Maximum zone-centre phonon frequency without LO shift and minimum direct gap for a set of crystals that contain gallium

The table lists maximum zone-centre phonon frequency without LO shift and minimum direct gap for 8 crystals that contain gallium, calculated with LDA in VASP 6.6.1.

```json
[
  {"crystal": "Ga2TeSe (R3m)", "max. phonon at Γ, no LO shift (cm⁻¹)": 294, "minimum direct gap (eV)": 0.245},
  {"crystal": "GaInP2 (P-4m2)", "max. phonon at Γ, no LO shift (cm⁻¹)": 344, "minimum direct gap (eV)": 0.938},
  {"crystal": "GaP (zinc blende)", "max. phonon at Γ, no LO shift (cm⁻¹)": 364, "minimum direct gap (eV)": 1.895},
  {"crystal": "GaAl3As4 (Cm)", "max. phonon at Γ, no LO shift (cm⁻¹)": 380, "minimum direct gap (eV)": 1.015},
  {"crystal": "Al2GaAs3 (I-4m2)", "max. phonon at Γ, no LO shift (cm⁻¹)": 389, "minimum direct gap (eV)": 1.253},
  {"crystal": "La2AlGaO6 (P4/mmm)", "max. phonon at Γ, no LO shift (cm⁻¹)": 722, "minimum direct gap (eV)": 3.555},
  {"crystal": "Al5GaN6 (P31m)", "max. phonon at Γ, no LO shift (cm⁻¹)": 738, "minimum direct gap (eV)": 3.958},
  {"crystal": "ScGaCu2O4 (P-3m1)", "max. phonon at Γ, no LO shift (cm⁻¹)": 773, "minimum direct gap (eV)": 1.747}
]
```

A higher maximum zone-centre phonon frequency without LO shift mostly goes with a larger minimum direct gap in this table. Al2GaAs3 and GaP do not follow this tendency. Al2GaAs3 has the higher maximum zone-centre phonon frequency without LO shift (389 cm⁻¹ against 364 cm⁻¹), but its minimum direct gap is smaller (1.253 eV against 1.895 eV). Of all entries, Al5GaN6 shows the largest minimum direct gap (3.958 eV) and Ga2TeSe the smallest (0.245 eV).